# Comparing crystals of three elements by onset of strong absorption, bulk modulus and shear modulus

Here we look at 14 crystals of three elements. For each one, the table gives the onset of strong absorption, bulk modulus and shear modulus as calculated with PBEsol using VASP.

```
crystal,onset of absorption above 10 per μm (eV),bulk modulus (GPa),shear modulus (GPa)
ZnSiO3 (R3c),5.40,249.17,146
PbZrO3 (cubic perovskite),3.14,169.94,82
ScAgO2 (R-3m),2.79,137.08,40
Mg4SeO3 (Pm-3m),4.33,109.83,79
AlCuS2 (I-42d),2.99,90.95,36
CaWO4 (I4_1/a),4.43,81.51,29
TiSnO3 (P4mm),2.38,76.86,38
CdGeP2 (I-42d),1.74,73.42,37
ZnSnP2 (I-42d),1.81,72.92,41
CaAg2S2 (P-3m1),2.71,70.85,30
CdSiAs2 (I-42d),1.73,67.18,32
CaHF (P4/nmm),4.09,63.30,37
MgSiAs2 (I-42d),2.15,62.57,27
Ge3Te2Se (I4/mmm),0.55,58.86,45
```

One trend stands out: when the onset of strong absorption is higher, the bulk modulus is in most cases higher too. Not every pair follows it. Compare CaHF and TiSnO3: the onset of strong absorption of CaHF is 4.09 eV, that of TiSnO3 is 2.38 eV, but for the bulk modulus we find 63.30 GPa for CaHF and 76.86 GPa for TiSnO3, so the bulk modulus of CaHF is lower.

Another counterexample comes from CaWO4 and PbZrO3. If you look at the onset of strong absorption, CaWO4 has the higher value (4.43 eV against 3.14 eV). Now look at the bulk modulus. Here CaWO4 has 81.51 GPa and PbZrO3 has 169.94 GPa, so the bulk modulus of CaWO4 is lower than that of PbZrO3. The 6 crystals that contain oxygen have a mean onset of strong absorption of 3.75 eV. For the others, the mean is 2.22 eV.